## Films that contain nickel: maximum atomic spin moment and surface energy

Calculated values (PBE, VASP 6.6.1) of the maximum atomic spin moment and surface energy are tabulated for 14 films that contain nickel.

| crystal | crystal structure | film | max. spin moment of an atom (μB) | surface energy (J/m²) |
|---|---|---|---|---|
| InNi3(111) | Cu3Au type | 4.3 Å | 0.43 | 1.25 |
| Ni2H(11-20) | R-3m | 5.1 Å | 0.44 | 1.99 |
| NiAu2Pd(110) | P4/mmm | 8.3 Å | 0.66 | 1.24 |
| Ni5Pt(100) | Cmmm | 3.6 Å | 0.80 | 2.09 |
| CoNiSi(110) | half-Heusler | 7.6 Å | 0.88 | 1.34 |
| Ni2O3(0001) | R-3c | 8.8 Å | 1.32 | 0.76 |
| CoNiCu(11-20) | P3m1 | 5.0 Å | 1.88 | 2.04 |
| CoNiPd(100) | I4mm | 6.6 Å | 2.00 | 1.91 |
| CoNi2Pd(010) | C2/m | 3.9 Å | 2.02 | 1.95 |
| FeNi6(100) | C2/m | 8.2 Å | 2.75 | 2.17 |
| FeCoNi(001) | P2/m | 12.2 Å | 2.86 | 2.35 |
| Fe2CoNi(100) | I-4m2 | 7.0 Å | 2.92 | 2.34 |
| Fe4CoNi2(0001) | R-3m | 11.5 Å | 3.02 | 2.08 |
| Fe3Ni2Pt(100) | Cmmm | 5.5 Å | 3.08 | 2.23 |

The maximum atomic spin moment of Fe3Ni2Pt(100), 3.08 μB, is the largest maximum atomic spin moment in the table. At the other end stands InNi3(111) with 0.43 μB. A tendency is seen for the surface energy to be higher in crystals whose maximum atomic spin moment is larger. An exception is Ni2O3(0001): its maximum atomic spin moment is larger than that of Ni2H(11-20) (1.32 μB against 0.44 μB), yet its surface energy is lower (0.76 J/m² against 1.99 J/m²). Averaged over the 5 crystals that contain iron, the maximum atomic spin moment is 2.93 μB. Over the remaining crystals it is 1.16 μB.